I calculated the band gaps of 17 crystals that contain oxygen with rSCAN in VASP 6.6.1, and the table below lists the results. All geometries come from an earlier relaxation with PBEsol. The mean atomic mass is fixed by the formula, so it is not part of the calculated results.

<table>
<tr><th>crystal</th><th>band gap (eV)</th><th>mean atomic mass (u)</th></tr>
<tr><td>Ba2ZrHfO6 (Fm-3m)</td><td>3.88</td><td>64.0</td></tr>
<tr><td>La2ScGaO6 (Fm-3m)</td><td>3.59</td><td>48.8</td></tr>
<tr><td>LaYGa2O6 (Fm-3m)</td><td>3.51</td><td>46.3</td></tr>
<tr><td>La2ScAlO6 (P4/mmm)</td><td>3.41</td><td>44.6</td></tr>
<tr><td>Ca2ZrTiO6 (Fm-3m)</td><td>2.94</td><td>31.5</td></tr>
<tr><td>TiO2 (Pbca)</td><td>2.70</td><td>26.6</td></tr>
<tr><td>TiNbAlO6 (P4_2nm)</td><td>2.35</td><td>29.3</td></tr>
<tr><td>TiGe3O6 (P4/mmm)</td><td>2.31</td><td>36.2</td></tr>
<tr><td>Hf2SiGeO8 (Pmmm)</td><td>2.24</td><td>48.8</td></tr>
<tr><td>ZrHfGe2O6 (P4/mmm)</td><td>1.69</td><td>51.1</td></tr>
<tr><td>GeSn3O8 (Immm)</td><td>1.61</td><td>46.4</td></tr>
<tr><td>TiTaPb2O6 (P4/mmm)</td><td>0.00</td><td>73.9</td></tr>
<tr><td>TaNb2WO8 (P-1)</td><td>0.00</td><td>56.5</td></tr>
<tr><td>CsGaTeO (Pmm2)</td><td>0.00</td><td>86.6</td></tr>
<tr><td>CaMgCuO3 (Imm2)</td><td>0.00</td><td>29.3</td></tr>
<tr><td>VCr2O6 (P4_2/mnm)</td><td>0.00</td><td>27.9</td></tr>
<tr><td>NbTeO (Pmn2_1)</td><td>0.00</td><td>78.8</td></tr>
</table>

Taking only the 3 crystals that contain lanthanum, I get a mean band gap of 3.50 eV. The others give 1.41 eV. The mean atomic mass does not follow the band gap in any obvious way here.